The maximum atomic spin moments of crystals that contain praseodymium

Here are 8 crystals that contain praseodymium with their maximum atomic spin moments. None of these numbers were measured. They come from r2SCAN calculations run in the unnamed code. The crystal structures were relaxed beforehand with a different method, PBEsol. No calculation went into the mean atomic mass. The formula determines it.

| crystal | structure | mean atomic mass (u) | max. spin moment of an atom (μB) |
|---|---|---|---|
| PrSmO3 | P3m1 | 67.9 | 5.1 |
| PrScZnAg | P4mm | 89.8 | 2.3 |
| Pr2TiMnO6 | Fm-3m | 48.1 | 2.2 |
| Pr2TiCoO6 | Fm-3m | 48.5 | 2.2 |
| Pr2TiCdO6 | Fm-3m | 53.8 | 2.0 |
| Pr2TiNiO6 | Fm-3m | 48.4 | 2.0 |
| Pr2TiZnO6 | Fm-3m | 49.1 | 2.0 |
| PrBi2IO4 | P4/mmm | 93.7 | 1.9 |

The maximum atomic spin moment ranges from 1.9 μB for PrBi2IO4 up to 5.1 μB for PrSmO3. The maximum atomic spin moment and the mean atomic mass show no clear link in this table.